Each row of the table is one of 6 crystals of space group Immm that contain iron, and the columns give the bulk modulus, minimum optical phonon frequency, Young's modulus and density. All values come from calculations with PET-OMat-S, run in UPET.

| crystal | bulk modulus (GPa) | min. optical phonon at Γ (cm⁻¹) | Young's modulus (GPa) | density (g/cm³) |
|---|---|---|---|---|
| Mn2Fe3 | 151.0 | 110 | 199.23 | 8.237 |
| FeCo4 | 175.5 | 106 | 200.17 | 8.767 |
| Fe2Ni3 | 183.0 | 116 | 213.60 | 8.579 |
| Fe3Co | 163.1 | 166 | 224.63 | 8.154 |
| Fe2WB4 | 294.1 | 147 | 424.05 | 9.664 |
| TaFe2B4 | 261.9 | 175 | 439.37 | 9.282 |

TaFe2B4 has the highest Young's modulus in this set, 439.37 GPa, while Mn2Fe3 has the lowest, 199.23 GPa. The Young's modulus and the minimum optical phonon frequency tend to go together in this table: a higher Young's modulus usually comes with a higher minimum optical phonon frequency. FeCo4 and Mn2Fe3 go against this tendency. The Young's modulus of FeCo4 (200.17 GPa) is higher than that of Mn2Fe3 (199.23 GPa), yet its minimum optical phonon frequency (106 cm⁻¹) is lower than the minimum optical phonon frequency of Mn2Fe3 (110 cm⁻¹).